Computed density of states near the Fermi level and mean nearest-neighbour distance for crystals that contain silver

The density of states near the Fermi level and mean nearest-neighbour distance of 10 crystals that contain silver were computed with r2SCAN in GPAW. The table collects the results. Unlike the other columns, the mean atomic mass comes from the formula, not from the calculations.

| crystal | structure | mean atomic mass (u) | DOS within 0.2 eV of the Fermi level (states/eV per atom) | mean nearest-neighbour distance (Å) |
|---|---|---|---|---|
| Cu3Ag | C2/m | 75 | 0.3 | 2.577 |
| AgAuSn8 | C222 | 125 | 0.4 | 2.898 |
| LaInAg2 | Heusler | 117 | 0.4 | 3.118 |
| InAgSe2 | P3m1 | 95 | 0.2 | 2.582 |
| CuAg | CsCl type | 86 | 0.3 | 2.660 |
| TaAgW3 | Cm | 168 | 0.6 | 2.718 |
| Ag2SiSn | Pmn2_1 | 91 | 0.4 | 2.681 |
| SrAg4CS | P-6m2 | 80 | 0.2 | 2.373 |
| Ag2AuBi2 | Cmce | 166 | 0.4 | 2.929 |
| Al4NiCu2Ag | Pmmm | 50 | 0.2 | 2.557 |

Of all entries, LaInAg2 has the largest mean nearest-neighbour distance (3.118 Å). SrAg4CS has the smallest (2.373 Å). In general, a higher density of states near the Fermi level goes with a larger mean nearest-neighbour distance, with some exceptions. For TaAgW3 and LaInAg2 the order is not as expected. TaAgW3 has a higher density of states near the Fermi level (0.6 states/eV per atom against 0.4 states/eV per atom) and a smaller mean nearest-neighbour distance (2.718 Å against 3.118 Å).